The values in the table are the volume per atom, elastic constant C33 and elastic constant C44 of 12 crystals of three elements, each calculated with PET-OMat-S in UPET 0.3.1.

| crystal | structure | volume per atom (Å³) | C33 (GPa) | C44 (GPa) |
|---|---|---|---|---|
| Zr2MoN3 | P-3m1 | 11.43 | 390.8 | 171.7 |
| Sc6InN7 | R-3m | 11.74 | 385.4 | 114.8 |
| MnNi3Pt2 | P4/mmm | 12.93 | 211.3 | 102.0 |
| TiNi6Si4 | P-6m2 | 11.99 | 249.7 | 89.6 |
| ScGa2N3 | P6_3mc | 12.74 | 273.4 | 51.4 |
| CdCuO2 | P4/mmm | 11.87 | 190.6 | 31.6 |
| CdFe3Sn | R3m | 16.00 | 158.3 | 30.0 |
| InAlSb2 | P-4m2 | 33.20 | 61.2 | 29.7 |
| Ge4SnC | P3m1 | 21.81 | 125.5 | 28.9 |
| MgZn4Se5 | R3m | 24.28 | 99.3 | 20.4 |
| BaAlAg2 | R-3m | 27.39 | 62.2 | 9.3 |
| CdAuSn2 | P-3m1 | 26.64 | 72.5 | 7.3 |

The elastic constant C44 ranged from 7.3 GPa for CdAuSn2 to 171.7 GPa for Zr2MoN3. Broadly, the crystals with the higher elastic constants C33 were also those with the higher elastic constants C44. Not every pair followed this tendency. ScGa2N3 had the higher elastic constant C33 (273.4 GPa against 211.3 GPa for MnNi3Pt2), yet its elastic constant C44 was lower: 51.4 GPa against 102.0 GPa. The mean elastic constant C44 was 112.6 GPa for the 3 crystals that contain nitrogen and 38.8 GPa for the remainder.